For 11 crystals that contain oxygen, we calculated the formation energy, mean nearest-neighbour distance and band gap with PBE+D3(BJ), using VASP 6.6.1, and the results are collected in the table below.

<table>
<tr><th>crystal</th><th>formation energy (eV/atom)</th><th>mean nearest-neighbour distance (Å)</th><th>band gap (eV)</th></tr>
<tr><td>BaO10 (P4/mcc)</td><td>-0.4634</td><td>1.41</td><td>0.0</td></tr>
<tr><td>Li2H2SeO5 (P2_1)</td><td>-1.3757</td><td>1.51</td><td>4.1</td></tr>
<tr><td>AgSO3 (P2_1/m)</td><td>-0.5847</td><td>1.69</td><td>1.4</td></tr>
<tr><td>Mg2SiO4 (spinel)</td><td>-2.8860</td><td>1.78</td><td>5.0</td></tr>
<tr><td>MgSnO2 (P2_1/m)</td><td>-1.8831</td><td>2.04</td><td>1.7</td></tr>
<tr><td>In2CdSnO6 (P-6m2)</td><td>-1.3557</td><td>2.09</td><td>0.0</td></tr>
<tr><td>CdSn5O6 (Pmm2)</td><td>-1.2637</td><td>2.20</td><td>0.0</td></tr>
<tr><td>InAgO2 (P4mm)</td><td>-0.5640</td><td>2.20</td><td>0.0</td></tr>
<tr><td>InAuO2 (P4mm)</td><td>-0.3120</td><td>2.21</td><td>0.0</td></tr>
<tr><td>Sb2Te2O (C2/m)</td><td>-0.4843</td><td>2.53</td><td>0.0</td></tr>
<tr><td>BaSnTeO2 (P4/mmm)</td><td>-1.1686</td><td>2.53</td><td>0.0</td></tr>
</table>

- The band gap and the formation energy largely run against each other, so a larger band gap mostly comes with a lower formation energy.
- An exception is AgSO3: its band gap is larger than that of In2CdSnO6 (1.4 eV against 0.0 eV), yet its formation energy is higher (-0.5847 eV/atom against -1.3557 eV/atom).
- Of all the entries, InAuO2 reaches the highest formation energy, -0.3120 eV/atom, whereas Mg2SiO4 shows the lowest, -2.8860 eV/atom.